Calculated volume per atom, effective electron mass and band gap for crystals of space group Pm that contain nitrogen

For 10 crystals of space group Pm that contain nitrogen, the volume per atom, effective electron mass and band gap were calculated with PBEsol, using Quantum ESPRESSO 7.5. The results are collected in the table that follows. Mean atomic masses follow from the chemical formulas and are therefore not computed quantities.

```
crystal      volume per atom (Å³)  electron mass (mₑ)  band gap (eV)  mean atomic mass (u)
HfSi3Ge2N8                 11.982               0.420            2.7                    37
Si3Ge3N8                   11.406               0.378            3.3                    30
ZrZnAl2N4                  11.940               0.347            2.4                    33
Al2GaBN4                    9.490               0.342            3.7                    24
Sc3Al3GaBN8                11.383               0.324            2.4                    26
AlGa2BN4                    9.683               0.305            2.9                    29
SiGe5N8                    12.049               0.291            2.5                    36
YSc4InN6                   11.906               0.248            0.5                    39
Al4PN3                     12.496               0.247            0.5                    23
ZnAl2GeN4                  10.944               0.233            1.5                    31
```

Crystals with a larger band gap tend, on the whole, to have a larger effective electron mass as well. One departure from the rule concerns Al2GaBN4 and HfSi3Ge2N8. Although Al2GaBN4 has the larger band gap (3.7 eV, compared with 2.7 eV), its effective electron mass of 0.342 mₑ is smaller than the 0.420 mₑ of HfSi3Ge2N8. The comparison of AlGa2BN4 with ZrZnAl2N4 yields a further exception. Here AlGa2BN4 shows the larger band gap, 2.9 eV against 2.4 eV for ZrZnAl2N4, and still its effective electron mass is smaller, namely 0.305 mₑ rather than 0.347 mₑ.